Results for crystals of space group I-42m: lattice thermal conductivity at 300 K, bulk modulus, elastic constant C11 and transverse speed of sound

For 15 crystals of space group I-42m, the table gives the lattice thermal conductivity at 300 K, bulk modulus, elastic constant C11 and transverse speed of sound, all calculated in the unnamed code at the PBEsol level.

| crystal | lattice thermal conductivity at 300 K (W/(m K)) | bulk modulus (GPa) | C11 (GPa) | transverse speed of sound (km/s) |
|---|---|---|---|---|
| TlAgHg2Te4 | 1.6 | 41.47 | 51 | 1.3 |
| AlAgHg2Te4 | 1.3 | 45.68 | 59 | 1.5 |
| CdAg2GeTe4 | 1.3 | 46.82 | 59 | 1.5 |
| CdAg2SiTe4 | 1.4 | 48.34 | 61 | 1.6 |
| MgCu2GeTe4 | 5.3 | 51.57 | 69 | 1.9 |
| MgAg2SnSe4 | 0.7 | 51.60 | 60 | 1.6 |
| InCd2AgSe4 | 2.8 | 52.96 | 65 | 1.6 |
| Mg2AlAgSe4 | 2.4 | 53.48 | 68 | 2.0 |
| Cu2HgGeTe4 | 3.3 | 53.96 | 73 | 1.8 |
| ZnCu2GeTe4 | 10.5 | 56.08 | 77 | 2.0 |
| In4SbAsP2 | 14.1 | 56.41 | 80 | 2.2 |
| Cu3SbTe4 | 5.0 | 57.61 | 75 | 1.7 |
| Cu2AgSbSe4 | 1.6 | 64.28 | 79 | 1.8 |
| Cu2AgPSe4 | 0.8 | 70.38 | 93 | 1.9 |
| Ga4SbAsP2 | 24.4 | 70.49 | 111 | 3.0 |

Among these, Ga4SbAsP2 has the highest lattice thermal conductivity at 300 K (24.4 W/(m K)) and MgAg2SnSe4 has the lowest lattice thermal conductivity at 300 K (0.7 W/(m K)). There is a general tendency here: the transverse speed of sound is mostly higher where the lattice thermal conductivity at 300 K is higher.

Compare InCd2AgSe4 with Cu2AgPSe4. Although the lattice thermal conductivity at 300 K of InCd2AgSe4 is higher (2.8 W/(m K) against 0.8 W/(m K)), its transverse speed of sound is lower, at 1.6 km/s against 1.9 km/s. TlAgHg2Te4 and MgAg2SnSe4 also go against the trend. TlAgHg2Te4 has the higher lattice thermal conductivity at 300 K (1.6 W/(m K) against 0.7 W/(m K)), yet its transverse speed of sound is lower (1.3 km/s against 1.6 km/s). The mean lattice thermal conductivity at 300 K is 13.1 W/(m K) across the 3 crystals that contain phosphorus, compared with 3.1 W/(m K) across the others.